Table of volume per atom, formation energy and net spin moment per atom outside the frozen 4f shells: crystals of four elements

This table holds volume per atom, formation energy and net spin moment per atom outside the frozen 4f shells of 7 crystals of four elements, all worked out by calculation in VASP 6.6.1 with PBE+U.

| crystal | volume per atom (Å³) | formation energy (eV/atom) | net moment per atom, without frozen 4f (μB) |
|---|---|---|---|
| RbTbVO4 (Pbcm) | 14.47 | -2.940 | 0.000 |
| DyVTlO4 (P4/nmm) | 14.97 | -2.525 | 0.000 |
| CaNdCoO4 (Cmcm) | 12.00 | -2.757 | 0.000 |
| Sr3PrMn4O12 (Amm2) | 11.74 | -2.610 | 0.650 |
| Pr3GdCo8P8 (P4/mmm) | 15.15 | -0.982 | 0.655 |
| TbCr3PbO7 (Cmm2) | 14.28 | -2.199 | 0.750 |
| NdEuZn2Rh2 (Pnma) | 20.58 | -0.509 | 1.174 |

At the top of the range in volume per atom stands NdEuZn2Rh2, with 20.58 Å³. At the bottom stands Sr3PrMn4O12, with 11.74 Å³. A larger volume per atom tends to go with a higher formation energy, though not in every case. One exception: RbTbVO4 has a larger volume per atom than Sr3PrMn4O12, 14.47 Å³ against 11.74 Å³, but a lower formation energy, -2.940 eV/atom against -2.610 eV/atom. DyVTlO4 and Pr3GdCo8P8 have nearly the same volume per atom (14.97 Å³ and 15.15 Å³) but clearly different formation energy: -2.525 eV/atom against -0.982 eV/atom.